**Results for crystals that contain tin: volume per atom, minimum optical phonon frequency, minimum direct gap and density**

Using the unnamed code, HSE06 calculations were carried out for 8 crystals that contain tin. The table holds their calculated volume per atom, minimum optical phonon frequency, minimum direct gap and density.

```
crystal     structure  volume per atom (Å³)  min. optical phonon at Γ (cm⁻¹)  minimum direct gap (eV)  density (g/cm³)
HfZn2SnO6          R3                  11.5                           113.55                    4.431             7.55
SnS2            Fd-3m                  23.6                            64.14                    2.265             4.29
Cd2SnO4          Pbam                  12.7                            76.84                    2.113             7.63
SnS              Pnma                  25.3                            38.13                    1.685             4.94
Be2GeSnAs4        I-4                  20.9                            93.30                    1.604             5.05
SiSn           P6_3mc                  27.1                            38.31                    0.935             4.50
ZnSnAs2         I-42d                  25.5                            66.35                    0.665             5.43
CdSnPb2Se4        R3m                  27.2                            29.77                    0.658             7.34
```

Crystals with a larger volume per atom mostly had a lower minimum optical phonon frequency. Be2GeSnAs4 (volume per atom 20.9 Å³, minimum optical phonon frequency 93.30 cm⁻¹) and Cd2SnO4 (volume per atom 12.7 Å³, minimum optical phonon frequency 76.84 cm⁻¹) did not fit: the crystal with the larger volume per atom had the higher minimum optical phonon frequency. The highest minimum optical phonon frequency in the table belonged to HfZn2SnO6 (113.55 cm⁻¹), the lowest to CdSnPb2Se4 (29.77 cm⁻¹).